For 10 films that contain aluminium, we calculated the band gap and mean nearest-neighbour distance with PBEsol, using VASP 6.6.1. The results are collected in the table.

| crystal | crystal structure | film | band gap (eV) | mean nearest-neighbour distance (Å) |
|---|---|---|---|---|
| AlCo2Ir(001) | – | 9 Å, Al at the surface | 0.000 | 2.4379 |
| Al5Ni(001) | P2/m | 19.7 Å | 0.000 | 2.5861 |
| MgAl2Cu(001) | Cmcm | 3.6 Å | 0.000 | 2.5249 |
| SrLaAl8(100) | – | 9 Å, La at the surface | 0.000 | 2.7914 |
| Al7Co(110) | P2/m | 12.1 Å | 0.000 | 2.5669 |
| Al6Sb3As2P(010) | Cm | 6.2 Å | 0.000 | 2.4800 |
| Al7In2(311) | – | 11 Å, In at the surface | 0.000 | 2.8293 |
| AlSiP3(001) | Pnma | 9.1 Å | 0.238 | 2.2403 |
| Sc2AlN3(100) | Cmc2_1 | 5.3 Å | 0.851 | 1.9665 |
| Al2S3(0001) | R-3c | 8.2 Å | 2.375 | 2.3606 |

As a tendency, a crystal with a larger band gap has a smaller mean nearest-neighbour distance. Not every pair fits. Take Al2S3(0001) (band gap 2.375 eV, mean nearest-neighbour distance 2.3606 Å) and AlSiP3(001) (band gap 0.238 eV, mean nearest-neighbour distance 2.2403 Å): Al2S3(0001) has the larger band gap, yet its mean nearest-neighbour distance is larger. The mean nearest-neighbour distance ranges from 1.9665 Å for Sc2AlN3(100) to 2.8293 Å for Al7In2(311).